Calculated work function and density of states near the Fermi level for films that contain nitrogen

The table lists the work function and density of states near the Fermi level of 10 films that contain nitrogen, calculated with r2SCAN+rVV10 in VASP. Before these calculations, all structures had been relaxed with PBEsol.

| crystal | crystal structure | film | work function (eV) | DOS within 0.2 eV of the Fermi level (states/eV per atom) |
|---|---|---|---|---|
| Ca2N(11-20) | R-3m | 8.9 Å | 2.4 | 0.321 |
| ZrWN2(11-20) | P-6m2 | 7.3 Å | 2.8 | 0.267 |
| Zr2Hf2C3N(11-20) | R-3m | 8.2 Å | 3.5 | 0.246 |
| Zr2HfN3(10-10) | P-3m1 | 8.3 Å | 3.8 | 0.456 |
| NbN(11-20) | WC type | 7.3 Å | 4.2 | 0.514 |
| CrMoCN(11-20) | P3m1 | 8.3 Å | 4.2 | 0.487 |
| VWCN(11-20) | R3m | 9.0 Å | 4.5 | 0.530 |
| W2MoN3(11-20) | P-6m2 | 8.5 Å | 4.5 | 0.446 |
| TaN(10-10) | NiAs type | 5.0 Å | 4.5 | 0.490 |
| VW2CN2(010) | Amm2 | 5.7 Å | 4.6 | 0.578 |

In most pairs, the crystal with the larger work function also has the higher density of states near the Fermi level. The tendency fails for W2MoN3(11-20) and NbN(11-20). Although W2MoN3(11-20) has the larger work function, 4.5 eV against 4.2 eV, its density of states near the Fermi level of 0.446 states/eV per atom is lower than the 0.514 states/eV per atom of NbN(11-20).

Likewise, the work function of Zr2Hf2C3N(11-20) is larger than that of Ca2N(11-20), 3.5 eV against 2.4 eV, yet the density of states near the Fermi level of Zr2Hf2C3N(11-20) is lower, 0.246 states/eV per atom against 0.321 states/eV per atom. At 4.6 eV, the work function of VW2CN2(010) is the largest in the set, and at 2.4 eV, that of Ca2N(11-20) is the smallest.